For 9 selenium interstitials, the following table gives the gap between filled and empty levels and defect formation energy. These values come from calculations with PBE+D3(BJ), carried out in VASP 6.6.1.

| crystal | crystal structure | defect | gap between filled and empty levels (eV) | defect formation energy (eV) |
|---|---|---|---|---|
| WSe2 | P6_3/mmc | Se interstitial, −1.2% biaxial strain in the (0001) plane, cell of 25 atoms | 0.000 | 5.310 |
| MoSe2 | P6_3/mmc | Se interstitial, cell of 25 atoms | 0.000 | 3.907 |
| Mo2SeS3 | P3m1 | Se interstitial, cell of 25 atoms | 0.000 | 3.393 |
| W3MoSeS7 | P3m1 | Se interstitial, cell of 49 atoms | 0.166 | 2.788 |
| Ga3InSe4 | P3m1 | Se interstitial, cell of 33 atoms | 0.398 | 0.477 |
| GaSe | R3m | Se interstitial, cell of 29 atoms | 0.601 | 0.957 |
| Ga8Se7S | P3m1 | Se interstitial, cell of 49 atoms | 0.831 | 1.612 |
| Al6Se5S | Cm | Se interstitial, cell of 37 atoms | 1.278 | −0.412 |
| SiSe2 | Ibam | Se interstitial, cell of 49 atoms | 1.478 | 1.410 |

As a tendency, the crystals whose gap between filled and empty levels is larger show a lower defect formation energy, even if a few do not fit. Compare the Se interstitial in Ga8Se7S with the Se interstitial in Ga3InSe4: the Se interstitial in Ga8Se7S has the larger gap between filled and empty levels, 0.831 eV against 0.398 eV, while its defect formation energy of 1.612 eV is higher than the 0.477 eV of the Se interstitial in Ga3InSe4. If we separate out the 3 crystals that contain molybdenum, their mean gap between filled and empty levels is 0.055 eV, while the others average 0.764 eV.

Throughout, the defects carry no charge, and their energies assume that atoms are exchanged with the pure elements.